### Mean nearest-neighbour distance, shear modulus, elastic constant C13 and bulk modulus of crystals of four elements

Listed below are the mean nearest-neighbour distance, shear modulus, elastic constant C13 and bulk modulus of 14 crystals of four elements. The values were calculated with SevenNet at the SevenNet-l3i5 level. No conclusion on whether each of these crystals can be made is drawn from these calculations. Some of them exist only as models.

```json
[
  {"crystal": "GeSnTeSe (R3m)", "mean nearest-neighbour distance (Å)": 2.8628, "shear modulus (GPa)": 14.57, "C13 (GPa)": 25, "bulk modulus (GPa)": 33.5},
  {"crystal": "Zn2SnTeSe2 (P-3m1)", "mean nearest-neighbour distance (Å)": 2.7784, "shear modulus (GPa)": 18.79, "C13 (GPa)": 43, "bulk modulus (GPa)": 54.1},
  {"crystal": "InNiAg2Au (R3m)", "mean nearest-neighbour distance (Å)": 2.7725, "shear modulus (GPa)": 17.21, "C13 (GPa)": 103, "bulk modulus (GPa)": 105.4},
  {"crystal": "Sr2NiCuP2 (P-6m2)", "mean nearest-neighbour distance (Å)": 2.6104, "shear modulus (GPa)": 34.67, "C13 (GPa)": 44, "bulk modulus (GPa)": 69.5},
  {"crystal": "Zr3Co3SiGe2 (P-6)", "mean nearest-neighbour distance (Å)": 2.5498, "shear modulus (GPa)": 57.60, "C13 (GPa)": 140, "bulk modulus (GPa)": 160.3},
  {"crystal": "ZrNb2Co7Mo3 (R3m)", "mean nearest-neighbour distance (Å)": 2.4941, "shear modulus (GPa)": 66.86, "C13 (GPa)": 176, "bulk modulus (GPa)": 226.8},
  {"crystal": "Zn3CdSe2S2 (P3m1)", "mean nearest-neighbour distance (Å)": 2.4440, "shear modulus (GPa)": 20.09, "C13 (GPa)": 39, "bulk modulus (GPa)": 57.8},
  {"crystal": "Co3IrSi3Ge (R3)", "mean nearest-neighbour distance (Å)": 2.3390, "shear modulus (GPa)": 59.39, "C13 (GPa)": 124, "bulk modulus (GPa)": 161.5},
  {"crystal": "Zr2Hf3C4N (R3m)", "mean nearest-neighbour distance (Å)": 2.3025, "shear modulus (GPa)": 147.75, "C13 (GPa)": 139, "bulk modulus (GPa)": 232.2},
  {"crystal": "Hf3CrMo2N6 (P3m1)", "mean nearest-neighbour distance (Å)": 2.1864, "shear modulus (GPa)": 103.15, "C13 (GPa)": 159, "bulk modulus (GPa)": 237.8},
  {"crystal": "Sr2ScNbO6 (P4/mmm)", "mean nearest-neighbour distance (Å)": 2.1600, "shear modulus (GPa)": 78.51, "C13 (GPa)": 71, "bulk modulus (GPa)": 145.7},
  {"crystal": "ZrTiMn2O6 (R3)", "mean nearest-neighbour distance (Å)": 2.0115, "shear modulus (GPa)": 49.65, "C13 (GPa)": 95, "bulk modulus (GPa)": 147.5},
  {"crystal": "ScAlGa2N4 (P-42m)", "mean nearest-neighbour distance (Å)": 1.9583, "shear modulus (GPa)": 70.11, "C13 (GPa)": 128, "bulk modulus (GPa)": 156.6},
  {"crystal": "Zr2SiGeO8 (I-4)", "mean nearest-neighbour distance (Å)": 1.8032, "shear modulus (GPa)": 81.51, "C13 (GPa)": 145, "bulk modulus (GPa)": 215.1}
]
```

As a general tendency, crystals whose shear modulus is higher have a smaller mean nearest-neighbour distance. One counterexample is found in Zr2Hf3C4N, whose shear modulus is higher than that of ScAlGa2N4 (147.75 GPa against 70.11 GPa) while its mean nearest-neighbour distance is larger (2.3025 Å against 1.9583 Å). Another deviation is observed for ZrNb2Co7Mo3 relative to ZrTiMn2O6. The shear modulus of ZrNb2Co7Mo3 is higher, at 66.86 GPa compared with 49.65 GPa, whereas its mean nearest-neighbour distance is larger, at 2.4941 Å compared with 2.0115 Å.